## Films that contain tin: band gap and ionisation energy

We calculated the band gap and ionisation energy of 7 films that contain tin with vdW-DF-cx, using SIESTA, and the results are listed below. All structures used here were first relaxed with PBEsol.

| crystal | crystal structure | film | band gap (eV) | ionisation energy (eV) |
|---|---|---|---|---|
| CdSnO3(0001) | R-3 | 20.0 Å | 1.35 | 6.33 |
| RbSn3(0001) | P6_3/mmc | 10.7 Å | 0.30 | 3.35 |
| SnC(11-20) | wurtzite | 3.5 Å, H-capped | 3.88 | 5.49 |
| SnPb4Se5(110) | I4/mmm | 12.1 Å | 0.79 | 4.25 |
| SnPbSeS(11-20) | R3m | 4.2 Å | 1.34 | 4.63 |
| Cs2SnCl6(110) | Fm-3m | 7.3 Å | 2.87 | 7.09 |
| Cs2SnBr6(111) | Fm-3m | 6.2 Å | 1.75 | 6.07 |

Among these crystals, Cs2SnCl6(110) has the highest ionisation energy (7.09 eV) and RbSn3(0001) the lowest (3.35 eV). Crystals with a larger band gap tend to have a higher ionisation energy as well, though not in every case. Not every pair follows this. For SnC(11-20) the band gap is 3.88 eV and the ionisation energy is 5.49 eV. For CdSnO3(0001) they are 1.35 eV and 6.33 eV. So the larger band gap here comes with the lower ionisation energy.